# Crystals that contain nitrogen: band gaps

The table below lists the band gaps of 11 crystals that contain nitrogen, as calculated with MVS in VASP. The geometries were not optimized anew: they had been relaxed beforehand with r2SCAN. It should be kept in mind that the mean atomic mass follows from the formula alone and is not a computed result.

\begin{tabular}{lrrr}
\hline
crystal & structure & band gap (eV) & mean atomic mass (u) \\
\hline
Al4SbN3 & Cm & 0.00 & 33.96 \\
Ti2GaN & R3m & 0.00 & 44.87 \\
Ga3P2N & P3m1 & 0.00 & 47.52 \\
Al2Ga2SbN3 & Amm2 & 0.00 & 44.65 \\
Sn3N4 & P6\_3/m & 1.12 & 58.88 \\
LiZnN & half-Heusler & 1.44 & 28.78 \\
SiSn5N8 & Pm & 1.48 & 52.41 \\
ZnCN2 & R-3m & 2.88 & 26.35 \\
Si5SnN8 & Pm & 4.10 & 26.51 \\
MgCN2 & R-3m & 4.59 & 16.08 \\
AlN & wurtzite & 5.24 & 20.49 \\
\hline
\end{tabular}

A general tendency may be observed here: the higher the mean atomic mass, the smaller, as a rule, the band gap. Consider, as a counterexample, SiSn5N8 and Al4SbN3. The mean atomic mass is 52.41 u for SiSn5N8 and 33.96 u for Al4SbN3, whereas the band gap is 1.48 eV and 0.00 eV, so the band gap of SiSn5N8 is larger despite its higher mean atomic mass. If we separate the 3 crystals that contain gallium from the rest, we find a mean band gap of 0.00 eV for them and of 2.61 eV for the others.